The table below lists ionisation energy and band gap for 11 films that contain selenium. These are calculated values, obtained with PBEsol using Quantum ESPRESSO 7.5.

```
crystal	crystal structure	film	ionisation energy (eV)	band gap (eV)
Tl3AsSe3(11-20)	R3m	9.7 Å	4.656	1.040
Pb2SeS(11-20)	R-3m	8.5 Å	4.660	1.139
Pb5SeS4(11-20)	R-3m	4.2 Å	4.827	1.695
CdPbSeS(11-20)	R3m	6.0 Å	5.009	1.397
Zn3Te2Se(100)	Imm2	8.4 Å	5.344	1.851
CdHgTeSe(11-20)	P3m1	6.7 Å	5.493	1.255
Zn2Cd2TeSe3(010)	Cm	6.3 Å	5.617	1.795
Zn2SeS(010)	Pmc2_1	20.2 Å	5.664	1.640
ZnHgSeS(11-20)	P3m1	4.0 Å	5.755	1.862
Zn3Cd2SeS4(11-20)	R3m	4.0 Å	5.989	2.316
Mg2TeSe(11-20)	–	9 Å, Se at the surface	6.094	2.644
```

The band gap and the ionisation energy broadly move together here. A larger band gap usually means a higher ionisation energy, though not in every case. Pb5SeS4(11-20) and CdHgTeSe(11-20) are a case where the trend breaks. Although Pb5SeS4(11-20) has the larger band gap, at 1.695 eV versus 1.255 eV, its ionisation energy is lower, at 4.827 eV versus 5.493 eV. A similar case is Zn3Te2Se(100) against Zn2SeS(010). The band gap of Zn3Te2Se(100) is larger (1.851 eV versus 1.640 eV), but its ionisation energy of 5.344 eV is lower than the 5.664 eV of Zn2SeS(010). Averaged over the 3 entries that contain lead, the ionisation energy is 4.832 eV, compared with 5.577 eV for the remaining ones.